This entry collects mean nearest-neighbour distance and Debye temperature of 17 crystals of four elements. We calculated everything with Stillinger-Weber, using LAMMPS 22 Jul 2025. Keep in mind that these calculations say nothing about whether every crystal here can actually be made. Some exist only on paper.

```
crystal,mean nearest-neighbour distance (Å),elastic Debye temperature (K)
Zn5CdSeS5 (P3m1),2.364,323
Zn6Cd2SeS7 (Cm),2.374,328
Zn4CdHgS6 (Pm),2.376,304
Zn3Hg2SeS4 (R3m),2.390,264
Zn4TeSeS2 (Amm2),2.420,318
Zn3Cd3Se2S4 (P3m1),2.431,319
Zn4TeSe2S (I-42m),2.432,297
ZnCd2HgS4 (Pm),2.440,283
ZnHg3Se2S2 (Pm),2.474,204
Zn2Cd4Te3S3 (C2),2.531,254
ZnCdTeSe (Pmm2),2.570,233
Hg5TeSe2S2 (I-4m2),2.605,166
Zn2Cd4Te5S (P1),2.611,211
Cd5Te2SeS2 (R3m),2.613,237
Zn2CdHgTe4 (I-4),2.688,181
Cd5HgTe4Se2 (P3m1),2.710,193
CdHg4Te4Se (I-4),2.724,152
```

Roughly speaking, mean nearest-neighbour distance runs against Debye temperature: a higher Debye temperature mostly goes with a smaller mean nearest-neighbour distance. Not every pair follows it. For Cd5Te2SeS2 the Debye temperature is 237 K and for ZnHg3Se2S2 it is 204 K, but the mean nearest-neighbour distance of Cd5Te2SeS2 (2.613 Å) is larger than that of ZnHg3Se2S2 (2.474 Å). Of all crystals in the table, CdHg4Te4Se has the largest mean nearest-neighbour distance (2.724 Å) and Zn5CdSeS5 the smallest mean nearest-neighbour distance (2.364 Å).